## The density, volume per atom and formation energy of selected crystals of space group P-4m2 that contain antimony, as calculated

What follows is a table of density, volume per atom and formation energy for 16 crystals of space group P-4m2 that contain antimony, computed with VASP at the PBE level. Unlike the other columns, the mean atomic mass is not calculated in these runs. It is derived from the formula alone.

\begin{tabular}{lrrrr}
\hline
crystal & density (g/cm³) & mean atomic mass (u) & volume per atom (Å³) & formation energy (eV/atom) \\
\hline
LiTlSnSb2 & 5.34 & 115 & 35.67 & -0.08 \\
AlIn2TlSb4 & 5.56 & 119 & 35.39 & -0.06 \\
In6Sb5P & 5.30 & 111 & 34.67 & -0.12 \\
LiInSnSb2 & 4.67 & 97 & 34.43 & -0.05 \\
AlGa2InSb4 & 5.04 & 96 & 31.67 & -0.14 \\
Al2BiSb & 5.04 & 96 & 31.67 & -0.05 \\
GaIn3Sb2As2 & 5.34 & 101 & 31.41 & -0.18 \\
TiAlSb2 & 4.25 & 80 & 31.13 & 0.09 \\
La2MoSbTe2 & 7.06 & 125 & 29.41 & -0.61 \\
TiAl2GaSb2As2 & 4.33 & 71 & 27.08 & -0.21 \\
La2MoSbSe2 & 6.81 & 109 & 26.54 & -0.93 \\
LiNd2AgSb4 & 7.18 & 111 & 25.72 & -0.78 \\
La2CuIrSb4 & 8.29 & 128 & 25.55 & -0.69 \\
SrCu2Sb2 & 6.06 & 92 & 25.11 & -0.08 \\
BSbP2 & 4.42 & 49 & 18.26 & 0.16 \\
Li4Cu2GeSb & 4.98 & 44 & 14.55 & -0.38 \\
\hline
\end{tabular}

The density ranges from 4.25 g/cm³ for TiAlSb2 up to 8.29 g/cm³ for La2CuIrSb4. A higher mean atomic mass mostly goes together with a higher density in this set, with some exceptions. An example that runs the other way is In6Sb5P, whose mean atomic mass of 111 u is higher than the 92 u of SrCu2Sb2, while its density, 5.30 g/cm³, is lower than the 6.06 g/cm³ found for SrCu2Sb2. Density is the mean atomic mass divided by the volume per atom, so In6Sb5P can be less dense than SrCu2Sb2 while having heavier atoms, provided those atoms take up enough room. This is the case here, with a volume per atom of 34.67 Å³ for In6Sb5P against 25.11 Å³ for SrCu2Sb2. Splitting the table into the 3 crystals that contain lanthanum and all others gives mean densities of 7.39 g/cm³ and 5.19 g/cm³, respectively.